The table below gives the basal-plane lattice thermal conductivity at 300 K and maximum zone-centre phonon frequency without LO shift of 6 crystals of space group P3m1, calculated with PET-OMat-S in UPET 0.3.1.

```
crystal      basal-plane lattice thermal conductivity at 300 K (W/(m K))  max. phonon at Γ, no LO shift (cm⁻¹)
Mg2ZnCdS4                                                            9.4                                382.72
MgZnO2                                                              44.9                                516.38
MgZnTe2                                                              7.7                                251.45
YScAlN3                                                              6.4                                648.81
SrMg2AsP                                                             5.4                                289.58
BeCd5Te4Se2                                                          2.4                                443.24
```

There is no clear connection between the basal-plane lattice thermal conductivity at 300 K and the maximum zone-centre phonon frequency without LO shift of these crystals. The maximum zone-centre phonon frequency without LO shift is highest for YScAlN3 and lowest for MgZnTe2, with values of 648.81 cm⁻¹ and 251.45 cm⁻¹.